Films that contain gold: density of states near the Fermi level and work function

I calculated the density of states near the Fermi level and work function of 8 films that contain gold with r2SCAN+rVV10 in VASP 6.6.1, and the table below lists the results. I used structures relaxed beforehand with r2SCAN.

| crystal | crystal structure | film | DOS within 0.2 eV of the Fermi level (states/eV per atom) | work function (eV) |
|---|---|---|---|---|
| Ga2Au(111) | antifluorite | 10.5 Å | 0.43 | 4.44 |
| AgAu2(0001) | CdI2 type | 21.1 Å | 0.27 | 5.07 |
| AuO(001) | C2/c | 10.2 Å | 0.70 | 5.96 |
| AgAu(11-20) | WC type | 5.7 Å | 0.34 | 4.59 |
| TiAu4(110) | I4/m | 13.7 Å | 0.50 | 5.04 |
| ScInAu2(110) | Heusler | 9.5 Å | 0.55 | 4.31 |
| ScAuSi(11-20) | P-6m2 | 6.3 Å | 0.46 | 4.47 |
| TlAuSe2(100) | I-4m2 | 5.5 Å | 0.71 | 5.06 |

I get the smallest work function for ScInAu2(110) (4.31 eV) and the largest work function for AuO(001) (5.96 eV). There is no clear trend linking the density of states near the Fermi level to the work function across these rows.